# Calculated maximum shift of a host atom and defect formation energy for point defects in crystals that contain palladium

Each of the 11 point defects in crystals that contain palladium in the table has its maximum shift of a host atom and defect formation energy listed, as calculated with MACE-MPA-0 in MACE.

| crystal | crystal structure | defect | max. shift of a host atom (Å) | defect formation energy (eV) |
|---|---|---|---|---|
| NiPd | C2/m | Pd-on-Ni antisite (next to 5 Ni and 7 Pd), cell of 24 atoms | 0.10 | −0.04 |
| NiPd2IrGe2 | P-4m2 | Ir-on-Ni antisite, cell of 24 atoms | 0.09 | 0.89 |
| PdPt | P4/mmm | Pd vacancy, cell of 31 atoms | 0.08 | 1.13 |
| BaPd2AsP | P4/mmm | P vacancy, cell of 29 atoms | 0.14 | 1.27 |
| Ni3Pd2Pt3Si4 | Pm | Pd vacancy (12-fold site), cell of 23 atoms | 0.17 | 1.30 |
| NiPdSi2 | Pmn2_1 | Si vacancy (site 2 of 2), cell of 31 atoms | 0.16 | 1.39 |
| Ni3Pd2PtSi3 | Amm2 | Pd vacancy, cell of 35 atoms | 0.12 | 1.49 |
| BaPd2 | cubic Laves | Ba vacancy, cell of 23 atoms | 0.45 | 1.50 |
| Ni2Pd3PtSi3 | Amm2 | Si-on-Ni antisite, cell of 36 atoms | 0.28 | 2.11 |
| TiPd5Si | P4/mmm | Pd-on-Si antisite, cell of 28 atoms | 0.11 | 3.10 |
| Au3Pd | Cu3Au type | Pd interstitial, cell of 33 atoms | 1.86 | 4.00 |

The largest maximum shift of a host atom in the table belongs to the Pd interstitial in Au3Pd, at 1.86 Å. At the other end is the Pd vacancy in PdPt, with 0.08 Å. Crystals with a higher defect formation energy mostly have a larger maximum shift of a host atom as well. The Pd-on-Si antisite in TiPd5Si and the Pd vacancy in Ni3Pd2Pt3Si4 go against this. The defect formation energy is 3.10 eV for the Pd-on-Si antisite in TiPd5Si and 1.30 eV for the Pd vacancy in Ni3Pd2Pt3Si4, while the maximum shift of a host atom is 0.11 Å for the Pd-on-Si antisite in TiPd5Si and 0.17 Å for the Pd vacancy in Ni3Pd2Pt3Si4, so the Pd-on-Si antisite in TiPd5Si has the smaller maximum shift of a host atom despite its higher defect formation energy. We find a further exception in the Pd vacancy in PdPt and the Pd-on-Ni antisite in NiPd. Here the Pd vacancy in PdPt has the higher defect formation energy, 1.13 eV versus −0.04 eV, while its maximum shift of a host atom of 0.08 Å is smaller than the value of 0.10 Å for the Pd-on-Ni antisite in NiPd. All defects here are neutral. Their energies are given for atoms exchanged with the pure elements.